The volume per atom, net spin moment per atom and formation energy of the 7 crystals of four elements in the following table are calculated values, obtained with PBE+U as implemented in VASP 6.6.1. The mean atomic mass listed in the table is not a result of the calculations but follows directly from the chemical formula.

```
crystal       structure  volume per atom (Å³)  net moment per atom (μB)  mean atomic mass (u)  formation energy (eV/atom)
Li6MnNi2O6         C2/c                   9.2                     0.000                  20.7                      −1.781
BaCr2P2O10         Fddd                  12.1                     0.267                  30.9                      −2.576
CsV2CrO7           P2/c                  14.1                     0.273                  36.3                      −2.373
Mn2WSO7            P2_1                  15.4                     0.000                  39.8                      −2.012
FeAg5Si2O8           C2                  14.3                     0.313                  48.7                      −1.542
CsHfFeF7           Cmcm                  15.9                     0.400                  50.0                      −3.532
Gd5Ni6Pd3As7        P-6                  17.5                     1.681                  94.4                      −0.811
```

There is a general tendency for the mean atomic mass to be higher in crystals whose net spin moment per atom is larger. BaCr2P2O10 and Mn2WSO7 go against this: BaCr2P2O10 has the larger net spin moment per atom of the two (0.267 μB against 0.000 μB), yet its mean atomic mass is lower (30.9 u against 39.8 u).